### Table of elastic constant C33, longitudinal speed of sound, Debye temperature and elastic constant C11 for crystals that contain cobalt

This table gives the elastic constant C33, longitudinal speed of sound, Debye temperature and elastic constant C11 of 11 crystals that contain cobalt as calculated with MACE-MPA-0 in MACE.

| crystal | structure | C33 (GPa) | longitudinal speed of sound (km/s) | elastic Debye temperature (K) | C11 (GPa) |
|---|---|---|---|---|---|
| CoMoB | P-62m | 431 | 7.6 | 594.16 | 495.42 |
| Co3Rh | R-3m | 388 | 6.1 | 488.64 | 393.05 |
| Co3Cu | P-6m2 | 334 | 5.6 | 434.88 | 296.48 |
| YCo3Ir2 | P6/mmm | 305 | 4.7 | 330.30 | 243.94 |
| AlCo4Ge3 | R3 | 281 | 6.0 | 481.17 | 313.17 |
| MnCoGe2 | P6/mmm | 279 | 5.6 | 437.31 | 239.72 |
| MnCo3Ni3Pt | P-4m2 | 276 | 5.5 | 450.15 | 271.74 |
| InCo4Ge3 | R3 | 215 | 5.0 | 367.67 | 235.58 |
| AlCoAg | P3m1 | 190 | 4.6 | 308.17 | 168.93 |
| HfV2Co2 | I4/mmm | 189 | 4.5 | 271.60 | 164.11 |
| MnCdCoSi | P4mm | 180 | 5.0 | 389.63 | 180.45 |

Crystals with a higher elastic constant C11 tend to have a higher longitudinal speed of sound as well. Compare YCo3Ir2 with InCo4Ge3: although YCo3Ir2 has the higher elastic constant C11, 243.94 GPa as opposed to 235.58 GPa, its longitudinal speed of sound (4.7 km/s) is lower than that of InCo4Ge3 (5.0 km/s).